This table covers 10 films that contain palladium. For each, it gives the work function and density of states near the Fermi level. We calculated them with LDA in SIESTA. These calculations start from structures relaxed beforehand with PBE.

<table>
<tr><th>crystal</th><th>crystal structure</th><th>film</th><th>work function (eV)</th><th>DOS within 0.2 eV of the Fermi level (states/eV per atom)</th></tr>
<tr><td>PdPt(11-20)</td><td>R-3m</td><td>9.8 Å</td><td>5.264</td><td>2.052</td></tr>
<tr><td>Ni2Pd(101)</td><td>I4/mmm</td><td>10.3 Å</td><td>4.752</td><td>1.916</td></tr>
<tr><td>Ti2Pd(110)</td><td>I4/mmm</td><td>8.8 Å</td><td>3.871</td><td>1.401</td></tr>
<tr><td>FePd(11-20)</td><td>R-3m</td><td>8.1 Å</td><td>4.543</td><td>0.912</td></tr>
<tr><td>Fe2CoPd(110)</td><td>P4/mmm</td><td>3.9 Å</td><td>4.810</td><td>0.889</td></tr>
<tr><td>TiPdSi2(010)</td><td>P2_1/m</td><td>3.5 Å</td><td>4.552</td><td>0.778</td></tr>
<tr><td>Hf3CoPd2Ge3(010)</td><td>Amm2</td><td>5.9 Å</td><td>3.676</td><td>0.755</td></tr>
<tr><td>NiPd2IrGe2(001)</td><td>P-4m2</td><td>6.4 Å</td><td>4.911</td><td>0.705</td></tr>
<tr><td>Pd2Ir2SiGe(11-20)</td><td>P3m1</td><td>8.2 Å</td><td>5.024</td><td>0.663</td></tr>
<tr><td>PdSn(010)</td><td>Pnma</td><td>8.0 Å</td><td>4.453</td><td>0.445</td></tr>
</table>

In this table, the work function of PdPt(11-20) is the largest, at 5.264 eV. That of Hf3CoPd2Ge3(010) is the smallest, at 3.676 eV. The work function and the density of states near the Fermi level show no clear relation in this table. Ni2Pd(101) and Fe2CoPd(110) have nearly the same work function, 4.752 eV and 4.810 eV. Their density of states near the Fermi level differs clearly: 1.916 states/eV per atom against 0.889 states/eV per atom.